### Calculated values of formation energy and minimum direct gap for crystals that contain zirconium

The table lists the formation energy and minimum direct gap of 9 crystals that contain zirconium, calculated with PBE in VASP. The mean atomic mass column was determined from the composition alone and did not depend on the calculations.

| crystal | structure | mean atomic mass (u) | formation energy (eV/atom) | minimum direct gap (eV) |
|---|---|---|---|---|
| Sr2ZrHfO6 | Pmm2 | 54 | -3.326 | 3.837 |
| Y2ZrHfO7 | Cm | 51 | -3.435 | 3.810 |
| Zr3HfO8 | R-3m | 48 | -3.411 | 3.688 |
| BaCaZrHfO6 | Pmmm | 54 | -3.267 | 3.438 |
| BaZrAl2O6 | R32 | 38 | -2.857 | 3.078 |
| ZrSnO4 | P2_1 | 46 | -2.265 | 2.941 |
| Zr3TiO8 | P-4m2 | 37 | -3.264 | 2.305 |
| ZrSiO4 | Pmmm | 31 | -2.715 | 1.432 |
| Zr3Sn3N8 | R3 | 53 | -0.507 | 1.104 |

The largest minimum direct gap in the set belonged to Sr2ZrHfO6, at 3.837 eV, while Zr3Sn3N8 had the smallest minimum direct gap, at 1.104 eV. A tendency was seen for the minimum direct gap to be smaller in crystals with a higher formation energy. An exception was Sr2ZrHfO6, whose formation energy of -3.326 eV/atom exceeded the -3.435 eV/atom of Y2ZrHfO7, while its minimum direct gap of 3.837 eV was larger than the 3.810 eV of Y2ZrHfO7. With -3.267 eV/atom and -3.264 eV/atom, BaCaZrHfO6 and Zr3TiO8 hardly differed in formation energy. Their minimum direct gap, however, was 3.438 eV and 2.305 eV.